Using UPET at the PET-OMat-S level, the longitudinal speed of sound and bulk modulus were worked out for 13 crystals that contain bromine, as the table shows.

| crystal | longitudinal speed of sound (km/s) | bulk modulus (GPa) |
|---|---|---|
| Na5Br2Cl3 (Immm) | 3.920 | 21.8 |
| Na2BrCl (P4/mmm) | 3.810 | 21.2 |
| La3CoBr3 (Pm-3m) | 3.757 | 45.0 |
| CrCuAsBr (R3m) | 3.687 | 50.5 |
| La3MnBr3 (Pm-3m) | 3.575 | 40.7 |
| CsRbCd2Br6 (Fm-3m) | 3.017 | 25.1 |
| Cs2AgSbBr6 (Fm-3m) | 2.724 | 22.7 |
| Ca2I3Br (C2/m) | 2.634 | 14.6 |
| RbPbBr3 (cubic perovskite) | 2.615 | 18.2 |
| CsSnI2Br (P4/mmm) | 2.579 | 17.3 |
| Cs2MgTiBr6 (P-3m1) | 2.153 | 12.0 |
| CsGeBr2Cl (Cm) | 2.081 | 8.3 |
| Cs2Ag2IBr5 (Fmm2) | 1.886 | 10.9 |

Broadly, the crystals with the higher bulk moduli were also those with the higher longitudinal speeds of sound. Not every pair followed this tendency. CrCuAsBr had the higher bulk modulus (50.5 GPa against 21.8 GPa for Na5Br2Cl3), yet its longitudinal speed of sound was lower: 3.687 km/s against 3.920 km/s. No crystal in the table exceeded the bulk modulus of CrCuAsBr, which came to 50.5 GPa, and none fell below the 8.3 GPa of CsGeBr2Cl.